For 10 crystals of four elements we calculated the band gaps with HSE06@PBE in GPAW 26.7.0, and the table collects those values. One thing to keep in mind: the structures were relaxed beforehand with a different method, rev-vdW-DF2. Keep in mind that the mean atomic mass comes from the formula, not from the calculations.

```
crystal     structure  mean atomic mass (u)  band gap (eV)
AlGa3B2N6        Amm2                 28.48            3.3
MoSiN2F4         Amm2                 28.51            3.8
MoSiN2Cl4        Amm2                 36.73            3.1
GaInBN3        P6_3/m                 39.56            2.5
Mg2GePbO4          Cm                 49.05            2.1
SiSnSe2F2      Pmn2_1                 57.12            1.8
Ge8Te2Se5S         Pm                 78.95            0.8
Ga4In4Se7S         Pm                 82.69            1.1
Hf2PtSe2S4      P-3m1                 93.14            1.3
W3MoTe3Se5       P3m1                118.76            1.1
```

A crystal with a higher mean atomic mass here usually has a smaller band gap, though it isn't a strict rule. If you compare Hf2PtSe2S4 with Ge8Te2Se5S, it goes against the trend. Hf2PtSe2S4 has the higher mean atomic mass (93.14 u against 78.95 u), and still its band gap (1.3 eV) is larger than that of Ge8Te2Se5S (0.8 eV).

The band gap spans from 0.8 eV for Ge8Te2Se5S up to 3.8 eV for MoSiN2F4. Take the 4 crystals that contain nitrogen. Their mean band gap is 3.2 eV. For the remaining crystals it's 1.4 eV.